A table of elastic constant C33 and effective electron mass for crystals that contain oxygen

Using SIESTA 5.4.2 with vdW-DF-cx, the elastic constant C33 and effective electron mass of 9 crystals that contain oxygen were calculated, and they are listed in the following table. The column for mean atomic mass follows from the formula of each crystal and does not depend on the calculations.

```json
[
  {"crystal": "ZrO2 (P4_2/nmc)", "C33 (GPa)": 349, "mean atomic mass (u)": 41.1, "electron mass (mₑ)": 0.76},
  {"crystal": "KLaSn2O6 (P4/mmm)", "C33 (GPa)": 290, "mean atomic mass (u)": 51.1, "electron mass (mₑ)": 0.17},
  {"crystal": "Li2TaSbO6 (R3)", "C33 (GPa)": 264, "mean atomic mass (u)": 41.3, "electron mass (mₑ)": 0.68},
  {"crystal": "Cu3AgO2 (R-3m)", "C33 (GPa)": 121, "mean atomic mass (u)": 55.1, "electron mass (mₑ)": 0.78},
  {"crystal": "LiBiSO (P4/nmm)", "C33 (GPa)": 86, "mean atomic mass (u)": 66.0, "electron mass (mₑ)": 0.25},
  {"crystal": "GePbO2 (P4mm)", "C33 (GPa)": 46, "mean atomic mass (u)": 78.0, "electron mass (mₑ)": 0.24},
  {"crystal": "Ba2CuO2F (R-3m)", "C33 (GPa)": 43, "mean atomic mass (u)": 64.9, "electron mass (mₑ)": 0.90},
  {"crystal": "GePbO2 (P4/nmm)", "C33 (GPa)": 32, "mean atomic mass (u)": 78.0, "electron mass (mₑ)": 0.29},
  {"crystal": "ZnSnO2 (P4mm)", "C33 (GPa)": 8, "mean atomic mass (u)": 54.0, "electron mass (mₑ)": 0.51}
]
```

- Among these crystals, the elastic constant C33 is highest for ZrO2 (349 GPa) and lowest for ZnSnO2 (8 GPa).
- As a tendency, the elastic constant C33 decreases as the mean atomic mass increases, so crystals with a higher mean atomic mass mostly show a lower elastic constant C33.
- An exception is LiBiSO, whose mean atomic mass of 66.0 u is higher than that of ZnSnO2 (54.0 u), while its elastic constant C33, 86 GPa, is higher than that of ZnSnO2, 8 GPa.